For 15 crystals that contain hafnium, we calculated the density and formation energy using optB88-vdW as implemented in SIESTA, and the results are collected here. The mean atomic mass is set by the formula, not by the calculations.

| crystal | structure | density (g/cm³) | formation energy (eV/atom) | mean atomic mass (u) |
|---|---|---|---|---|
| HfGeN2 | P4/mmm | 9.487 | −0.860 | 69.78 |
| Hf3Nb3C2N4 | Cm | 10.703 | −1.531 | 74.52 |
| HfTa2WO8 | P-1 | 9.798 | −2.893 | 71.02 |
| Zr3HfSi8 | Amm2 | 5.489 | −0.574 | 56.40 |
| Hf2GeN4 | Pm | 7.441 | −1.276 | 69.38 |
| KLaHfTiO6 | Pm | 6.335 | −3.644 | 50.04 |
| HfTaSiGe | P2_1/m | 11.152 | −0.376 | 115.04 |
| Hf3Nb3C2N4 | C2/m | 10.718 | −1.527 | 74.52 |
| HfWSiGe | P2_1/m | 11.492 | −0.131 | 115.76 |
| ZrHfN2 | P4/mmm | 10.303 | −2.179 | 74.43 |
| HfTaC2 | P-6m2 | 11.396 | −0.732 | 95.87 |
| Zr2Hf2AsC3 | R-3m | 9.262 | −1.066 | 81.30 |
| KLaHfTiO6 | Pmm2 | 6.321 | −3.643 | 50.04 |
| HfMoS4 | P-6m2 | 5.554 | −1.408 | 67.11 |
| HfNbW4C6 | P3m1 | 13.496 | −0.201 | 89.90 |

The mean atomic mass and the density broadly rise together: where the mean atomic mass is higher, the density is mostly higher. Zr2Hf2AsC3 and ZrHfN2 go against this trend: Zr2Hf2AsC3 has the higher mean atomic mass of the two (81.30 u against 74.43 u), yet its density is lower (9.262 g/cm³ against 10.303 g/cm³). Comparing Zr2Hf2AsC3 and ZrHfN2, the heavier atoms of Zr2Hf2AsC3 are more than offset by the room they occupy: the volume per atom is 14.6 Å³ against 12.0 Å³. This is why Zr2Hf2AsC3 is less dense. Another counterexample comes from HfTaSiGe and HfNbW4C6. Although HfTaSiGe shows the higher mean atomic mass of the two, at 115.04 u against 89.90 u, its density is lower, with 11.152 g/cm³ for HfTaSiGe and 13.496 g/cm³ for HfNbW4C6. The lower density of HfTaSiGe compared with HfNbW4C6 follows from its volume per atom of 17.1 Å³ against 11.1 Å³, which outweighs its heavier atoms. The mean density comes to 11.639 g/cm³ across the 3 crystals that contain niobium, and to 8.669 g/cm³ across the others. The density ranges from 5.489 g/cm³ for Zr3HfSi8 to 13.496 g/cm³ for HfNbW4C6.